# Data set of maximum gap near the Fermi level and substitution energy for point defects in crystals that contain sulfur

For 7 point defects in crystals that contain sulfur, the table reports the maximum gap near the Fermi level and substitution energy. These are calculated values: CP2K 2026.2 was used with rev-vdW-DF2 throughout.

```
crystal   crystal structure                                                                defect  max. gap near the Fermi level (eV)  substitution energy (eV)
PbS               rock salt                                            Se-doped, cell of 32 atoms                                0.44                     0.269
Hf2Se3S                  Pm                                            Te-doped, cell of 24 atoms                                0.39                     0.893
HfS3                 P2_1/m                                            Zr-doped, cell of 48 atoms                                1.17                    -0.129
WSeS                  P-3m1  As-doped, +1.5% biaxial strain in the (0001) plane, cell of 24 atoms                                0.50                     2.187
Pb3SeS2              I4/mmm                                            Cl-doped, cell of 30 atoms                                0.52                    -0.304
BiSI                   Pnma                                            Hf-doped, cell of 24 atoms                                1.58                    -1.643
Pb3TeSeS               P3m1                                            Bi-doped, cell of 24 atoms                                0.20                     1.738
```

- Hf-doped BiSI has the largest maximum gap near the Fermi level in this set, 1.58 eV, while Bi-doped Pb3TeSeS has the smallest, 0.20 eV.
- There is a tendency, with some exceptions, for the maximum gap near the Fermi level to be smaller in crystals where the substitution energy is higher.
- Not every pair follows the trend. As-doped WSeS, whose substitution energy is higher than that of Te-doped Hf2Se3S (2.187 eV versus 0.893 eV), has a maximum gap near the Fermi level of 0.50 eV, which is larger than the 0.39 eV found for Te-doped Hf2Se3S.
- The mean maximum gap near the Fermi level is 0.40 eV for the 4 crystals that contain selenium and 1.06 eV for all the others.